This table contains 14 films with (0001) faces and their ionisation energy and minimum direct gap, each calculated with r2SCAN in VASP 6.6.1. The crystal structures had been relaxed beforehand with PBEsol.

| crystal | crystal structure | film | ionisation energy (eV) | minimum direct gap (eV) |
|---|---|---|---|---|
| SiO2(0001) | P3_221 | 9.1 Å | 8.702 | 4.36 |
| GeO2(0001) | P3_221 | 5.7 Å | 8.518 | 2.64 |
| Al2O3(0001) | – | 9 Å, Al at the surface | 7.017 | 5.71 |
| Lu2O3(0001) | P-3m1 | 11.3 Å | 6.989 | 4.84 |
| TiZnO3(0001) | R-3 | 13.8 Å | 6.686 | 3.54 |
| Si3N4(0001) | – | 7 Å, N at the surface | 6.007 | 2.36 |
| Ge15As2N18(0001) | – | 8 Å, As at the surface | 5.827 | 1.30 |
| La2O3(0001) | P-3m1 | 12.1 Å | 5.712 | 4.53 |
| Ge15Sb2N18(0001) | – | 8 Å, Sb at the surface | 5.333 | 0.87 |
| Sn(0001) | P6_3/mmc | 11.4 Å, H-capped | 4.585 | 0.18 |
| GeSn(0001) | R-3m | 21.2 Å, H-capped | 4.550 | 0.18 |
| Ba9GaIn2N9(0001) | – | 8 Å, In at the surface | 3.096 | 1.09 |
| Ba3GaN3(0001) | – | 8 Å, Ga at the surface | 2.939 | 1.02 |
| Na3P(0001) | P6_3/mmc | 17.5 Å | 2.689 | 0.92 |

The 6 crystals that contain oxygen have a mean minimum direct gap of 4.27 eV, the others one of 0.99 eV. The ionisation energy is mostly higher where the minimum direct gap is larger, though not in every case. La2O3(0001) and GeO2(0001) run against this tendency: La2O3(0001) has the larger minimum direct gap (4.53 eV against 2.64 eV), yet its ionisation energy is lower (5.712 eV against 8.518 eV).